# Table of crystals of space group Pm with Poisson's ratio and transverse speed of sound

This table holds Poisson's ratio and transverse speed of sound of 9 crystals of space group Pm. None of it is measured. I calculated everything with PET-OMat-S in UPET.

| crystal | Poisson's ratio | transverse speed of sound (km/s) |
|---|---|---|
| Ti3CrCN3 | 0.234 | 5.536 |
| HfNb2WSi4 | 0.287 | 3.219 |
| Mn3PdIrMo3 | 0.301 | 2.778 |
| NiPtIr2Ge4 | 0.308 | 2.340 |
| Al2Co5Cu3 | 0.323 | 2.826 |
| Mg4TeSe2S | 0.341 | 2.224 |
| PdIrGe | 0.390 | 1.790 |
| HfNiIr2Si4 | 0.391 | 1.969 |
| Ti2CoCu | 0.418 | 1.928 |

The Poisson's ratio ranges from 0.234 for Ti3CrCN3 to 0.418 for Ti2CoCu. The transverse speed of sound and the Poisson's ratio tend to move in opposite directions here. Compare Al2Co5Cu3 and Mn3PdIrMo3. The transverse speed of sound of Al2Co5Cu3 is higher (2.826 km/s against 2.778 km/s), but its Poisson's ratio, 0.323, is higher than that of Mn3PdIrMo3, 0.301.